Calculated values of Young's modulus, Debye temperature, density and mean nearest-neighbour distance for 13 crystals that contain phosphorus are given below. All runs used CHGNet 0.3.0 in the chgnet package.

```json
[
  {"crystal": "VIn2PO8", "structure": "Amm2", "Young's modulus (GPa)": 71.4, "elastic Debye temperature (K)": 342.9, "density (g/cm³)": 4.54, "mean nearest-neighbour distance (Å)": 1.7226},
  {"crystal": "BP", "structure": "wurtzite", "Young's modulus (GPa)": 77.2, "elastic Debye temperature (K)": 451.3, "density (g/cm³)": 2.97, "mean nearest-neighbour distance (Å)": 1.9642},
  {"crystal": "GaP", "structure": "R-3m", "Young's modulus (GPa)": 45.2, "elastic Debye temperature (K)": 247.7, "density (g/cm³)": 3.98, "mean nearest-neighbour distance (Å)": 2.3602},
  {"crystal": "ZnGeP2", "structure": "I-42d", "Young's modulus (GPa)": 25.6, "elastic Debye temperature (K)": 184.3, "density (g/cm³)": 4.05, "mean nearest-neighbour distance (Å)": 2.3713},
  {"crystal": "Ga4As3P", "structure": "P-43m", "Young's modulus (GPa)": 24.9, "elastic Debye temperature (K)": 160.1, "density (g/cm³)": 4.85, "mean nearest-neighbour distance (Å)": 2.4160},
  {"crystal": "AlInP2", "structure": "P-4m2", "Young's modulus (GPa)": 23.6, "elastic Debye temperature (K)": 178.3, "density (g/cm³)": 3.67, "mean nearest-neighbour distance (Å)": 2.4280},
  {"crystal": "AlIn3P4", "structure": "P-43m", "Young's modulus (GPa)": 21.7, "elastic Debye temperature (K)": 157.2, "density (g/cm³)": 4.20, "mean nearest-neighbour distance (Å)": 2.4582},
  {"crystal": "WP", "structure": "WC type", "Young's modulus (GPa)": 94.8, "elastic Debye temperature (K)": 228.1, "density (g/cm³)": 12.34, "mean nearest-neighbour distance (Å)": 2.4614},
  {"crystal": "LiZnP", "structure": "half-Heusler", "Young's modulus (GPa)": 35.7, "elastic Debye temperature (K)": 252.3, "density (g/cm³)": 3.64, "mean nearest-neighbour distance (Å)": 2.4821},
  {"crystal": "InP", "structure": "wurtzite", "Young's modulus (GPa)": 31.7, "elastic Debye temperature (K)": 179.3, "density (g/cm³)": 4.58, "mean nearest-neighbour distance (Å)": 2.5788},
  {"crystal": "InP", "structure": "zinc blende", "Young's modulus (GPa)": 42.5, "elastic Debye temperature (K)": 208.9, "density (g/cm³)": 4.58, "mean nearest-neighbour distance (Å)": 2.5797},
  {"crystal": "LaP", "structure": "rock salt", "Young's modulus (GPa)": 44.9, "elastic Debye temperature (K)": 196.9, "density (g/cm³)": 5.20, "mean nearest-neighbour distance (Å)": 3.0054},
  {"crystal": "Sr3BiP", "structure": "Pm-3m", "Young's modulus (GPa)": 22.0, "elastic Debye temperature (K)": 135.1, "density (g/cm³)": 4.36, "mean nearest-neighbour distance (Å)": 3.1209}
]
```

At the top of the range for Debye temperature stood BP with 451.3 K, and at the bottom stood Sr3BiP with 135.1 K. In most cases, a crystal with a higher Young's modulus also showed a higher Debye temperature. WP and VIn2PO8 were one exception. Although WP had the higher Young's modulus (94.8 GPa, against 71.4 GPa for VIn2PO8), its Debye temperature of 228.1 K was lower than the 342.9 K of VIn2PO8.